The table covers 11 crystals that contain arsenic. Its columns give the band gaps, computed with vdW-DF-cx in Quantum ESPRESSO. Structural relaxation was done first, with PBEsol, not with the method used for the values here. Mean atomic mass comes from the chemical formula alone. No calculation was needed for it.

```
crystal     structure  mean atomic mass (u)  band gap (eV)
AlIn3SbAs3       Pmm2                    90           0.00
Cd4AsPCl2          Pm                    78           0.00
NbAs2          I4/mmm                    81           0.00
Cd2AsCl          P3m1                    84           0.00
RuAs2            Pnnm                    84           0.44
Al2InSbAs2       Imm2                    73           0.53
Al2BSbAs2        Imm2                    56           0.82
Al2GaSbAs2       Imm2                    66           1.05
SrMg2As2        P-3m1                    57           1.36
AlAsO4         P3_121                    28           4.13
KAsF6            R-3m                    29           5.05
```

Crystals with a larger band gap tend to have a lower mean atomic mass. The rule is not strict. RuAs2 is an exception. Its band gap is larger than that of Cd4AsPCl2 (0.44 eV against 0.00 eV). Yet its mean atomic mass is higher: 84 u against 78 u.